This report covers 14 oxygen vacancies. Their gap between filled and empty levels and defect formation energy were obtained from PBEsol calculations carried out with VASP 6.6.1.

| crystal | crystal structure | defect | gap between filled and empty levels (eV) | defect formation energy (eV) |
|---|---|---|---|---|
| LiO | P-62m | O vacancy (site 1 of 2), cell of 35 atoms | 2.245 | -2.3 |
| ScAsO4 | I4_1/amd | O vacancy, cell of 35 atoms | 2.877 | 2.3 |
| KPd2O3 | R-3m | O vacancy, cell of 23 atoms | 0.044 | 2.3 |
| ZnGaTlO4 | R3m | O vacancy (next to 1 Zn), cell of 27 atoms | 1.216 | 2.5 |
| Na2LiN3O6 | Imm2 | O vacancy (site 1 of 2), cell of 23 atoms | 0.594 | 2.9 |
| In2Ag3BiO6 | C2/m | O vacancy (site 2 of 2), cell of 35 atoms | 0.962 | 3.3 |
| Zn3CdO4 | P3m1 | O vacancy (site 1 of 4), cell of 31 atoms | 1.186 | 3.4 |
| MgZnO2 | P3m1 | O vacancy (next to 4 Zn), cell of 31 atoms | 1.964 | 3.9 |
| KReO4 | I4_1/a | O vacancy, cell of 23 atoms | 1.881 | 4.1 |
| Li4GeO4 | Cmcm | O vacancy (site 2 of 2), cell of 35 atoms | 3.100 | 4.6 |
| Mg2AlInP2O10 | P2_1 | O vacancy (site 5 of 10), cell of 31 atoms | 3.455 | 5.0 |
| Ti2SO | Imm2 | O vacancy, cell of 31 atoms | 0.107 | 5.4 |
| KYSO | Pmm2 | O vacancy, cell of 31 atoms | 0.855 | 6.1 |
| LaYH2O4 | Pm | O vacancy (site 1 of 4), cell of 31 atoms | 0.796 | 6.7 |

Taken side by side, the defect formation energy and the gap between filled and empty levels of these crystals scatter without a clear pattern.